Below are elastic constant C11 and longitudinal speed of sound for 18 crystals that contain thorium. They come from calculations with PBEsol, carried out in the unnamed plane-wave code.

| crystal | structure | C11 (GPa) | longitudinal speed of sound (km/s) |
|---|---|---|---|
| ThBiTe | P4/nmm | 105.10 | 3.3 |
| ThInTe | P4/nmm | 116.39 | 3.6 |
| Th3Pb2 | P4/mbm | 131.24 | 3.3 |
| ThV2H2 | P6/mmm | 165.51 | 4.3 |
| ThGeSe | I4/mmm | 167.92 | 4.4 |
| ThAlRh | P-62m | 170.18 | 4.3 |
| ThAs | CsCl type | 183.99 | 3.9 |
| ThPdSn | half-Heusler | 186.76 | 4.1 |
| ThCu2Ge2 | P4/nmm | 188.20 | 4.5 |
| ThTeO | P4/nmm | 188.91 | 4.3 |
| Th2GaH4 | I4/mcm | 191.08 | 4.4 |
| ThAl8Cu4 | I4/mmm | 198.37 | 5.6 |
| ThRu2 | cubic Laves | 202.15 | 4.0 |
| ThRu2Ge2 | I4/mmm | 250.08 | 5.0 |
| ThAl8Pd4 | I4/mmm | 258.80 | 5.8 |
| ThPt2 | cubic Laves | 275.84 | 4.1 |
| ThSiO4 | I4_1/amd | 314.98 | 6.2 |
| ThB12 | Fm-3m | 476.14 | 9.7 |

There is a tendency for elastic constant C11 and longitudinal speed of sound to go up together, with some exceptions. ThRu2 and ThGeSe go against this tendency. ThRu2 has the higher elastic constant C11 (202.15 GPa against 167.92 GPa), yet its longitudinal speed of sound is lower (4.0 km/s against 4.4 km/s).

The elastic constant C11 is highest for ThB12, with 476.14 GPa, and lowest for ThBiTe, with 105.10 GPa. For the 3 entries that contain tellurium, the mean elastic constant C11 is 136.80 GPa. The remaining entries give 224.08 GPa.